The table below lists the density and volume per atom of 9 crystals of space group Immm that contain selenium, as calculated with PBE in VASP 6.6.1. The mean atomic mass is given for reference. It is determined by the formula rather than by the calculations.

| crystal | mean atomic mass (u) | density (g/cm³) | volume per atom (Å³) |
|---|---|---|---|
| Ca2SiSe6 | 64.7 | 3.347 | 32.1 |
| GaInSe | 87.8 | 4.731 | 30.8 |
| MgCdSeS2 | 56.0 | 3.177 | 29.2 |
| ScInTeSe | 91.6 | 5.414 | 28.1 |
| Mg3Se | 38.0 | 2.407 | 26.2 |
| GeSn2Se3 | 91.2 | 5.798 | 26.1 |
| In2PtSe2 | 116.5 | 7.423 | 26.1 |
| YSe2 | 82.3 | 5.264 | 26.0 |
| HgPtSeF3 | 88.6 | 7.719 | 19.1 |

The volume per atom ranges from 19.1 Å³ for HgPtSeF3 to 32.1 Å³ for Ca2SiSe6. A general tendency may be observed here: the higher the density, the smaller, as a rule, the volume per atom.

The tendency does not hold in every case. Compare GaInSe and Mg3Se: the former has the higher density (4.731 g/cm³ against 2.407 g/cm³), but its volume per atom is larger (30.8 Å³ against 26.2 Å³). One might expect GaInSe, with its larger volume per atom, to be the less dense of the two. It is not, because its atoms are heavier on average: 87.8 u as against 38.0 u for Mg3Se. As density equals mean atomic mass divided by volume per atom, this is the whole explanation. Whether each of these crystals can be made is not settled by calculations of this kind. Some of them exist only on paper.